The table holds 10 crystals of space group Pnma. It lists their band gaps. VASP 6.6.1 was used to compute these with HSE06. All structures had been relaxed with PBEsol before this step. The mean atomic mass is not a calculated result. It follows from the formula.

| crystal | mean atomic mass (u) | band gap (eV) |
|---|---|---|
| Bi2Se3 | 131.0 | 1.464 |
| HfPdSi | 104.3 | 0.000 |
| TiPtSi | 90.3 | 0.000 |
| CaAgSb | 89.9 | 0.342 |
| NaCdSb | 85.7 | 0.756 |
| BaCeO3 | 65.1 | 4.229 |
| LuYO3 | 62.4 | 6.197 |
| K3LiGe4 | 51.8 | 1.785 |
| ZrO2 | 41.1 | 5.972 |
| Al2GeO5 | 25.8 | 5.746 |

The mean band gap is 5.536 eV for the 4 crystals that contain oxygen. It is 0.725 eV for the others. Crystals with a larger band gap mostly have a lower mean atomic mass. This is a tendency, not a strict rule. Bi2Se3 and TiPtSi go against this tendency. Bi2Se3 has the larger band gap, 1.464 eV against 0.000 eV. Yet its mean atomic mass is higher, 131.0 u against 90.3 u. Another exception follows from LuYO3 and Al2GeO5. For LuYO3, the band gap is 6.197 eV. For Al2GeO5, it is 5.746 eV. So LuYO3 has the larger band gap. The mean atomic mass of LuYO3, however, is higher: 62.4 u against 25.8 u.